### Reading a table of maximum gap near the Fermi level and maximum atomic spin moment for point defects in crystals that contain titanium

Here we look at 10 point defects in crystals that contain titanium. For each one, the maximum gap near the Fermi level and maximum atomic spin moment were computed with r2SCAN, using VASP, and the results are collected in the table. Before these calculations, the crystal structures had been relaxed with a different method, PBEsol.

| crystal | crystal structure | defect | max. gap near the Fermi level (eV) | max. spin moment of an atom (μB) |
|---|---|---|---|---|
| CdTiO3 | R-3 | 16.7% N | 1.79 | 0.54 |
| MgTiO3 | R-3 | Ti vacancy, cell of 39 atoms | 2.46 | 0.64 |
| Sr3HfTi2O9 | Cmmm | Ga-doped, cell of 30 atoms | 2.98 | 0.08 |
| ZrTiO4 | Pmc2_1 | Ti vacancy, cell of 23 atoms | 1.81 | 0.91 |
| ZrHfTiGeO8 | I-4 | Li interstitial, cell of 25 atoms | 3.36 | 0.43 |
| HfTiO4 | Cm | 25% Nb | 3.39 | 0.37 |
| TiO2 | P3_121 | Cl-doped, cell of 27 atoms | 3.68 | 0.32 |
| Mg2TiGeO6 | R3 | Ga-doped, cell of 40 atoms | 3.79 | 0.10 |
| SrTiO3 | cubic perovskite | 25% Gd | 2.66 | 6.58 |
| HfTi2VO8 | P2/m | Li interstitial, cell of 25 atoms | 1.30 | 1.44 |

The largest maximum gap near the Fermi level belongs to Ga-doped Mg2TiGeO6 (3.79 eV), the smallest to the Li interstitial in HfTi2VO8 (1.30 eV). As a rough rule, crystals with a larger maximum atomic spin moment tend to have a smaller maximum gap near the Fermi level. SrTiO3 with 25% Gd and CdTiO3 with 16.7% N run against this tendency. SrTiO3 with 25% Gd has the larger maximum atomic spin moment of the two (6.58 μB and 0.54 μB), while its maximum gap near the Fermi level is larger (2.66 eV and 1.79 eV). Judging by maximum atomic spin moment alone, you might expect the trend to hold for HfTiO4 with 25% Nb and Ga-doped Sr3HfTi2O9, since HfTiO4 with 25% Nb has the larger maximum atomic spin moment (0.37 μB against 0.08 μB). It does not hold here either: the maximum gap near the Fermi level of HfTiO4 with 25% Nb, 3.39 eV, is larger than the 2.98 eV found for Ga-doped Sr3HfTi2O9.